Calculated minimum optical phonon frequency, maximum zone-centre phonon frequency without LO shift and effective electron mass of crystals of space group C2/m

The table below lists the calculated minimum optical phonon frequency, maximum zone-centre phonon frequency without LO shift and effective electron mass of 7 crystals of space group C2/m. All values were obtained with PBEsol in VASP.

| crystal | min. optical phonon at Γ (cm⁻¹) | max. phonon at Γ, no LO shift (cm⁻¹) | electron mass (mₑ) |
|---|---|---|---|
| LiBiO3 | 79.00 | 561.0 | 0.37 |
| YAlInN3 | 107.01 | 627.2 | 0.17 |
| Ge3SnO8 | 134.10 | 792.0 | 0.21 |
| ScInCu2O4 | 60.37 | 675.8 | 0.50 |
| ScAlInN3 | 116.43 | 661.1 | 0.25 |
| Li2CdGeO4 | 110.64 | 584.9 | 0.36 |
| Ca3PbO4 | 72.83 | 449.5 | 1.53 |

The effective electron mass ranges from 0.17 mₑ for YAlInN3 up to 1.53 mₑ for Ca3PbO4. There is a broad tendency for the effective electron mass to be smaller in crystals whose minimum optical phonon frequency is higher. An exception is ScAlInN3: its minimum optical phonon frequency is higher than that of YAlInN3 (116.43 cm⁻¹ against 107.01 cm⁻¹), yet its effective electron mass is larger (0.25 mₑ against 0.17 mₑ).